Calculated density, mean nearest-neighbour distance and formation energy of crystals that contain niobium

Using SevenNet 0.13.0 with SevenNet-0, we calculated the density, mean nearest-neighbour distance and formation energy of 12 crystals that contain niobium. The results are tabulated here.

```
crystal             density (g/cm³)  mean nearest-neighbour distance (Å)  formation energy (eV/atom)
NbW2 (Fmmm)                   15.13                               2.7277                     -0.1245
NbMo2 (I4/mmm)                 9.42                               2.7504                     -0.1534
NbAl10Mo (R-3)                 4.01                               2.7820                     -0.2963
TaNb2Al7Ni2 (Cm)               6.09                               2.6434                     -0.3584
TaNb5C6 (P-62m)                8.73                               2.2389                     -0.4530
Nb2SnC (P6_3/mmc)              8.14                               2.4100                     -0.4656
NbCuO3 (C2/m)                  4.34                               1.8806                     -1.8557
KNaNb2O6 (P4/mmm)              4.35                               2.1823                     -2.4456
NbAlO4 (P2_1/c)                5.31                               1.9037                     -2.6004
HfNb2O6 (P4_2/mnm)             6.80                               2.0436                     -2.7919
RbLaTiNbO6 (F-43m)             5.88                               2.1674                     -2.8038
Ca2ScNbO6 (P4/mmm)             3.91                               2.1333                     -2.9745
```

Among all entries, NbW2 has the highest formation energy at -0.1245 eV/atom, while Ca2ScNbO6 has the lowest at -2.9745 eV/atom. Where the formation energy is higher, the mean nearest-neighbour distance is usually larger too. This does not hold for NbCuO3 and RbLaTiNbO6: NbCuO3 has the higher formation energy (-1.8557 eV/atom against -2.8038 eV/atom), but its mean nearest-neighbour distance is smaller (1.8806 Å against 2.1674 Å). Among the 6 crystals that contain oxygen, the mean formation energy is -2.5787 eV/atom. For all others it is -0.3085 eV/atom.